## Calculated density and lattice parameter a of crystals with the bcc structure

Listed here are 9 crystals with the bcc structure with their density and lattice parameter a, all calculated at the PBE+D3(BJ) level using VASP.

| crystal | density (g/cm³) | a (Å) |
|---|---|---|
| Na | 1.12 | 4.079 |
| Ba | 3.80 | 4.933 |
| Ti | 4.89 | 3.192 |
| Se | 6.72 | 3.392 |
| Cd | 8.56 | 3.519 |
| Tm | 8.79 | 3.997 |
| Ru | 12.09 | 3.028 |
| Pt | 21.17 | 3.128 |
| Os | 21.79 | 3.072 |

The largest lattice parameter a belongs to Ba (4.933 Å), the smallest lattice parameter a to Ru (3.028 Å). The density generally runs against the lattice parameter a: where one is larger, the other is usually lower. Not every pair fits. Tm has a lattice parameter a of 3.997 Å and Ti one of 3.192 Å, yet the density of Tm (8.79 g/cm³) is higher than that of Ti (4.89 g/cm³). The lattice parameter a hardly separates Ru (3.028 Å) from Os (3.072 Å), yet their densities are 12.09 g/cm³ and 21.79 g/cm³.